### Point defects in crystals that contain germanium: calculated distance to the site's neighbours and substitution energy

The table lists the distance to the site's neighbours and substitution energy of 6 point defects in crystals that contain germanium, calculated with BEEF-vdW in VASP 6.6.1.

\begin{tabular}{lrrrr}
\hline
crystal & crystal structure & defect & mean distance to neighbours (Å) & substitution energy (eV) \\
\hline
Si4GeC2 & R3m & Al-doped, cell of 42 atoms & 2.3273 & 0.8 \\
Mg8SiGe3 & Pm-3m & Sb-doped, cell of 24 atoms & 2.9450 & 0.2 \\
SiGe5 & C2/m & Ga-doped, cell of 24 atoms & 2.4707 & 0.2 \\
Ni2Ge & P6\_3/mmc & Ga-doped, cell of 36 atoms & 2.5659 & -0.3 \\
V3Ge & Pm-3n & As-doped, cell of 32 atoms & 2.6528 & -0.5 \\
ZnCu2GeS4 & I-42m & Si-doped, cell of 40 atoms & 2.1704 & -0.8 \\
\hline
\end{tabular}

The substitution energy is highest for Al-doped Si4GeC2 (0.8 eV) and lowest for Si-doped ZnCu2GeS4 (-0.8 eV). Across these crystals, the distance to the site's neighbours does not follow the substitution energy in any clear way. The 3 crystals that contain silicon have a mean substitution energy of 0.4 eV, compared with -0.5 eV for the others.

Defect energies are for neutral defects, with atoms exchanged with the pure elements.